This table gives the density of states near the Fermi level and volume per atom of 8 crystals that contain carbon. The figures were calculated, using SCAN within GPAW. Bear in mind that the mean atomic mass is a property of the formula alone and not an output of the calculations.

| crystal | structure | DOS within 0.2 eV of the Fermi level (states/eV per atom) | volume per atom (Å³) | mean atomic mass (u) |
|---|---|---|---|---|
| SiC | WC type | 0.3 | 8.969 | 20.0 |
| Si3C | P3m1 | 0.2 | 14.722 | 24.1 |
| Si7C | P-43m | 0.0 | 17.245 | 26.1 |
| YMg2AsC | P4mm | 0.1 | 18.608 | 44.9 |
| YMg2SbC | P4/mmm | 0.1 | 19.428 | 54.3 |
| TaC | P6_3/mmc | 0.4 | 12.892 | 96.5 |
| TaC | zinc blende | 0.3 | 13.766 | 96.5 |
| WC | zinc blende | 0.5 | 12.621 | 97.9 |

There is a tendency, rather than a strict rule, for a higher density of states near the Fermi level to accompany a smaller volume per atom. Compare YMg2SbC with Si7C. The density of states near the Fermi level is 0.1 states/eV per atom for YMg2SbC and 0.0 states/eV per atom for Si7C, so YMg2SbC has the higher density of states near the Fermi level, but its volume per atom is larger: 19.428 Å³ against 17.245 Å³.